**Results for crystals of three elements: formation energy, elastic constant C13 and elastic constant C44**

The formation energy, elastic constant C13 and elastic constant C44 reported here for 8 crystals of three elements are calculated values. They were obtained with MACE 0.3.16, using MACE-MPA-0.

| crystal | structure | formation energy (eV/atom) | C13 (GPa) | C44 (GPa) |
|---|---|---|---|---|
| LuScO3 | P3m1 | -3.6720 | 108 | 85.76 |
| ScHf4N5 | I4/m | -1.8865 | 153 | 135.76 |
| MgCo6Si6 | P6/mmm | -0.4249 | 99 | 74.69 |
| MgHfSi | P6_3/mmc | -0.2132 | 82 | 93.31 |
| Cr2AlB | P6_3/mmc | -0.1237 | 131 | 126.97 |
| Zn4Bi2S | P4/mmm | 0.2003 | 20 | 7.48 |
| SiGePb | P3m1 | 0.2751 | 34 | 12.14 |
| Si2SnC | I-42d | 0.3288 | 80 | 28.05 |

With 135.76 GPa, ScHf4N5 has the highest elastic constant C44 of all crystals in the table, whereas the elastic constant C44 of Zn4Bi2S is lowest, at 7.48 GPa. Where the elastic constant C13 is higher, the elastic constant C44 is mostly higher too. An exception to this trend is LuScO3: its elastic constant C13 is higher than that of MgHfSi (108 GPa vs 82 GPa), yet its elastic constant C44 is lower (85.76 GPa vs 93.31 GPa).